Calculations with WC in SIESTA 5.4.2 provided the lattice parameter a, elastic constant C11 and density of the 6 crystals with the fcc structure in the table.

```json
[
  {"crystal": "Rh", "a (Å)": 3.7936, "C11 (GPa)": 459, "density (g/cm³)": 12.5},
  {"crystal": "Pb", "a (Å)": 4.9774, "C11 (GPa)": 50, "density (g/cm³)": 11.2},
  {"crystal": "Co", "a (Å)": 3.4740, "C11 (GPa)": 325, "density (g/cm³)": 9.3},
  {"crystal": "Fe", "a (Å)": 3.4199, "C11 (GPa)": 354, "density (g/cm³)": 9.3},
  {"crystal": "Cd", "a (Å)": 4.3603, "C11 (GPa)": 92, "density (g/cm³)": 9.0},
  {"crystal": "In", "a (Å)": 4.7040, "C11 (GPa)": 41, "density (g/cm³)": 7.3}
]
```

Among the listed crystals, the lattice parameter a is largest for Pb (4.9774 Å) and smallest for Fe (3.4199 Å). For most pairs of crystals in the table, the one with the higher elastic constant C11 has the smaller lattice parameter a. One deviation concerns Rh and Co: with 459 GPa against 325 GPa, Rh has the higher elastic constant C11, yet its lattice parameter a, 3.7936 Å, is larger than the 3.4740 Å of Co.